Volume per atom and density of crystals of space group Pnma

The table lists volume per atom and density for 15 crystals of space group Pnma, calculated with PET-OMat-S in UPET. The mean atomic mass in the table comes from the formula of each crystal rather than from the calculations.

```
crystal   mean atomic mass (u)  volume per atom (Å³)  density (g/cm³)
IrGe                       132                  16.0             13.7
GaIr                       131                  15.3             14.3
PbCl2                       93                  28.2              5.5
PdGe                        90                  16.6              8.9
RuAs                        88                  15.5              9.5
RuGe                        87                  15.0              9.6
Ni3Sn2                      83                  15.3              9.0
CrAs                        63                  15.2              6.9
Ni2P                        49                  11.2              7.3
FeCoP                       49                  10.9              7.4
LaMnO3                      48                  12.7              6.3
Fe2P                        48                  11.0              7.2
Co2NiB                      47                   9.4              8.3
ScNiP                       45                  14.0              5.3
NaMnAsO4                    31                  13.4              3.8
```

- In most pairs of crystals, the one with the higher mean atomic mass also has the larger volume per atom.
- The tendency does not hold for FeCoP and ScNiP. Although the mean atomic mass of FeCoP is higher (49 u compared with 45 u), its volume per atom of 10.9 Å³ is smaller than the 14.0 Å³ of ScNiP.
- The volume per atom ranges from 9.4 Å³ for Co2NiB to 28.2 Å³ for PbCl2.